Calculated densities of states near the Fermi level of 7 crystals of space group P-3m1 are given below. Method: PBE+D3(BJ). Program: GPAW. Unlike the other values, the mean atomic mass is not computed. It is derived from the formula.

| crystal | mean atomic mass (u) | DOS within 0.2 eV of the Fermi level (states/eV per atom) |
|---|---|---|
| As2TeC2 | 60 | 0.2 |
| BSbP2 | 49 | 0.3 |
| HfVSe4 | 91 | 0.4 |
| HfTeS | 113 | 0.4 |
| GaCuSeS | 61 | 0.4 |
| GaAuSeS | 94 | 0.6 |
| ReTeS | 115 | 0.7 |

The table shows a tendency toward a higher mean atomic mass in crystals with a higher density of states near the Fermi level. The tendency does not hold for BSbP2 and As2TeC2. Although the density of states near the Fermi level of BSbP2 (0.3 states/eV per atom) is higher than that of As2TeC2 (0.2 states/eV per atom), its mean atomic mass (49 u) is lower than that of As2TeC2 (60 u). Of the crystals listed, ReTeS has the highest density of states near the Fermi level and As2TeC2 the lowest.